### The minimum direct gap, electron affinity, surface energy and ionisation energy of films with (10-11) faces that contain oxygen from calculation

The table below collects the minimum direct gap, electron affinity, surface energy and ionisation energy of 13 films with (10-11) faces that contain oxygen, all of which were calculated at the PBEsol level with VASP.

| crystal | crystal structure | film | minimum direct gap (eV) | electron affinity (eV) | surface energy (J/m²) | ionisation energy (eV) |
|---|---|---|---|---|---|---|
| La2O3(10-11) | P-3m1 | 11.8 Å | 1.22 | 1.12 | 1.25 | 2.196 |
| Sc2O3(10-11) | P-3m1 | 10.3 Å | 0.84 | 1.83 | 2.05 | 2.675 |
| Rb2CO3(10-11) | P6_3/mcm | 6.1 Å | 2.52 | 0.82 | 0.22 | 3.316 |
| Ti2O3(10-11) | R-3c | 4.2 Å | 0.28 | 3.41 | 1.54 | 3.694 |
| Lu2O3(10-11) | P-3m1 | 8.1 Å | 3.36 | 2.17 | 1.04 | 5.530 |
| CdTiO3(10-11) | R-3 | 4.3 Å | 2.66 | 3.54 | 1.02 | 5.909 |
| NaNbO3(10-11) | R-3 | 13.3 Å | 3.97 | 2.69 | 0.69 | 6.533 |
| SrSb2O6(10-11) | P-31m | 10.5 Å | 2.20 | 4.78 | 0.93 | 6.933 |
| Ga2O3(10-11) | R-3c | 4.1 Å | 2.35 | 4.78 | 1.43 | 7.062 |
| AlGaO3(10-11) | R-3 | 16.1 Å | 2.74 | 4.36 | 1.95 | 7.071 |
| ZrGe2O6(10-11) | P-31m | 12.4 Å | 3.25 | 3.95 | 1.14 | 7.120 |
| TiO2(10-11) | P6_222 | 7.8 Å | 3.55 | 4.50 | 0.28 | 7.914 |
| Al2O3(10-11) | R-3c | 5.9 Å | 4.96 | 3.28 | 1.35 | 8.224 |

Taken together, the entries show the electron affinity growing with the ionisation energy in most cases, so that a higher ionisation energy mostly goes with a larger electron affinity. A counterexample is provided by Al2O3(10-11), whose ionisation energy is higher than that of SrSb2O6(10-11) (8.224 eV against 6.933 eV) while its electron affinity is smaller (3.28 eV against 4.78 eV). The ionisation energy spans the range from 2.196 eV for La2O3(10-11) to 8.224 eV for Al2O3(10-11).